**Table of formation energy and volume per atom for crystals that contain cadmium**

This table holds calculated formation energy and volume per atom for 11 crystals that contain cadmium. The method was PET-MAD-S 1.6+D3(BJ), run in UPET. Mean atomic mass depends only on the formula. It is not a result of the calculations.

| crystal | structure | formation energy (eV/atom) | volume per atom (Å³) | mean atomic mass (u) |
|---|---|---|---|---|
| ZnCdTe2 | I-42d | -0.5525 | 31.1 | 108.25 |
| Cd8TeSe7 | P3m1 | -0.7093 | 29.1 | 98.73 |
| CdSnAs2 | I-42d | -0.1854 | 27.9 | 95.24 |
| CdHgS2 | P3m1 | -0.5617 | 25.4 | 94.28 |
| CdGeAs2 | I-42d | -0.1378 | 24.9 | 83.72 |
| Mg3CdSe2S2 | Cm | -1.3881 | 24.7 | 50.92 |
| CdSiAs2 | I-42d | -0.1936 | 23.6 | 72.58 |
| ZnCdSeS | Pmc2_1 | -0.8554 | 23.5 | 72.21 |
| Zn3CdBr2Cl6 | P3m1 | -1.3325 | 22.8 | 56.75 |
| AlInCdS4 | R3m | -0.9674 | 22.8 | 54.64 |
| Zn2CdS3 | I-4m2 | -0.9782 | 21.0 | 56.56 |

The formation energy is highest for CdGeAs2 and lowest for Mg3CdSe2S2. The values are -0.1378 eV/atom and -1.3881 eV/atom. Where the mean atomic mass is higher, the formation energy is mostly higher too. ZnCdTe2 and CdGeAs2 break the tendency. With 108.25 u, the mean atomic mass of ZnCdTe2 is higher than the 83.72 u of CdGeAs2. Its formation energy, -0.5525 eV/atom, is lower than the -0.1378 eV/atom of CdGeAs2. Going down a group changes one element in CdSiAs2 -0.1936 eV/atom, CdGeAs2 -0.1378 eV/atom, CdSnAs2 -0.1854 eV/atom. The formation energy changes direction along the way. Compare CdSiAs2 and ZnCdSeS. Their mean atomic mass is close, at 72.58 u and 72.21 u. Their formation energy is far apart, at -0.1936 eV/atom and -0.8554 eV/atom. Split the table in two. The 3 crystals that contain arsenic average -0.1723 eV/atom in formation energy. The others average -0.9181 eV/atom.